Calculated volume per atom and density across crystals of space group Pmma that contain silver

For 10 crystals of space group Pmma that contain silver, the table gives the volume per atom and density that VASP yields at the r2SCAN level.

| crystal | volume per atom (Å³) | density (g/cm³) |
|---|---|---|
| Ag3AuSn4 | 23.116 | 8.94 |
| AgMo | 16.270 | 10.40 |
| NbAg | 17.357 | 9.60 |
| InAg3O2 | 18.163 | 7.17 |
| AgHgSCl | 25.648 | 6.09 |
| InAg | 20.424 | 9.05 |
| AlAg | 16.384 | 6.83 |
| CuAg | 14.468 | 9.84 |
| AgW | 16.384 | 14.78 |
| AgHgSI | 29.872 | 6.50 |

The density reaches its maximum for AgW (14.78 g/cm³) and its minimum for AgHgSCl (6.09 g/cm³). A larger volume per atom tends to go with a lower density in this set. InAg and AlAg run against this tendency: InAg has the larger volume per atom of the two (20.424 Å³ against 16.384 Å³), yet its density, 9.05 g/cm³, is higher than that of AlAg, 6.83 g/cm³. With a mean atomic mass of 111 u against 67 u, the atoms of InAg are heavier than those of AlAg. This outweighs the larger volume per atom of InAg and makes it the denser crystal. AgMo and AlAg have nearly the same volume per atom (16.270 Å³ and 16.384 Å³) but clearly different values of the density (10.40 g/cm³ and 6.83 g/cm³).